Listed below are 16 crystals that contain lead with their volume per atom and density, as computed with SevenNet-0+D3(BJ) in SevenNet. Unlike the other columns, the mean atomic mass is obtained directly from the formula and not from the calculations.

```
crystal                    volume per atom (Å³)  mean atomic mass (u)  density (g/cm³)
PbTiO3 (cubic perovskite)                 12.28                    61             8.19
PbZrO3 (P4mm)                             14.89                    69             7.72
CsPbBr2Cl (P4/mmm)                        40.00                   107             4.45
CuPbH12N2O6 (P-1)                          8.02                    18             3.83
PbO (Pmn2_1)                              18.32                   112            10.12
HfAl2PbO6 (P4/mmm)                        10.25                    54             8.68
CaTi2PbO6 (P4/mmm)                        11.89                    44             6.13
CsPbCl3 (R3m)                             36.60                    89             4.05
PbTiO3 (P4mm)                             12.83                    61             7.85
Zn2PbO4 (spinel)                          12.57                    57             7.58
GePbCO6 (P2)                              14.28                    43             5.01
ScNbPb2O6 (Amm2)                          14.09                    65             7.64
Rb2GePbO4 (C2)                            21.07                    64             5.07
BaPbF4 (P4/nmm)                           17.67                    70             6.59
LaNbPb2O6 (Amm2)                          17.85                    74             6.91
NbAlPb2O6 (Amm2)                          12.51                    63             8.36
```

A higher mean atomic mass tends to accompany a larger volume per atom, though not in every case. Contrary to this tendency, the volume per atom of PbTiO3 (cubic perovskite) (12.28 Å³) is smaller than that of GePbCO6 (14.28 Å³), even though the mean atomic mass of PbTiO3 (cubic perovskite) (61 u) is higher than that of GePbCO6 (43 u). BaPbF4 and Rb2GePbO4 also run counter to the tendency. Although BaPbF4 has the higher mean atomic mass, at 70 u compared with 64 u, its volume per atom of 17.67 Å³ is smaller than the 21.07 Å³ of Rb2GePbO4. The volume per atom ranges from 8.02 Å³ for CuPbH12N2O6 to 40.00 Å³ for CsPbBr2Cl.